### Table of volume per atom and effective hole mass for crystals of space group P-4

Calculations with r2SCAN, performed in VASP 6.6.1, provide the volume per atom and effective hole mass of 10 crystals of space group P-4, which are shown in the table.

```
crystal,volume per atom (Å³),hole mass (mₑ)
ZnSnAsP,23.889,0.131
MgGeSbAs,27.802,0.161
MgGeAsP,23.254,0.249
ZnSiAsP,20.122,0.270
CuBSeS,15.438,0.619
AlCuSeS,19.908,0.732
Zr3Si5C8,12.435,0.817
Hf3Si5C8,12.266,0.887
Zn4Si3GeN8,10.514,1.315
Ti3Si5C8,11.374,1.577
```

The values of volume per atom span the interval between Zn4Si3GeN8, at 10.514 Å³, and MgGeSbAs, at 27.802 Å³. The effective hole mass and the volume per atom tend to move in opposite directions: most crystals with a larger effective hole mass have a smaller volume per atom. The comparison of MgGeSbAs with ZnSnAsP runs against this pattern. Although MgGeSbAs has a larger effective hole mass (0.161 mₑ versus 0.131 mₑ), its volume per atom of 27.802 Å³ is larger than that of ZnSnAsP (23.889 Å³). The series Ti3Si5C8 11.374 Å³, Zr3Si5C8 12.435 Å³, Hf3Si5C8 12.266 Å³ differs only in one element, taken from successive rows of the same group, and its volume per atom changes direction along the way. Of the crystals listed, 4 contain arsenic. Their mean volume per atom is 23.767 Å³, while the mean for all others is 13.656 Å³.